# Table: volumes per atom of crystals that contain titanium

For 7 crystals that contain titanium, the table lists volumes per atom. These are calculated values, obtained with PBE+D3(BJ) in VASP 6.6.1. The mean atomic mass follows from the formula alone and needs no calculation of this kind.

| crystal | mean atomic mass (u) | volume per atom (Å³) |
|---|---|---|
| HfTiSn3Se5S5 (P3m1) | 75.8 | 22.998 |
| Ti3Te2Se4 (P-3m1) | 79.4 | 21.927 |
| TiWTe2S2 (P3m1) | 91.8 | 21.128 |
| TiIN (Pmmn) | 62.9 | 20.427 |
| TiS2 (P6_3/mmc) | 37.3 | 18.317 |
| Ti2Mo2SeS7 (P3m1) | 49.3 | 18.091 |
| TiSO (P-4m2) | 32.0 | 17.379 |

HfTiSn3Se5S5 has the largest volume per atom in the table, at 22.998 Å³, and TiSO the smallest, at 17.379 Å³. Broadly, the larger the volume per atom, the higher the mean atomic mass, though the rule is not strict. There are exceptions, such as HfTiSn3Se5S5 compared with TiWTe2S2. The volume per atom is larger for HfTiSn3Se5S5, at 22.998 Å³ rather than 21.128 Å³, and yet the mean atomic mass is lower, at 75.8 u rather than 91.8 u.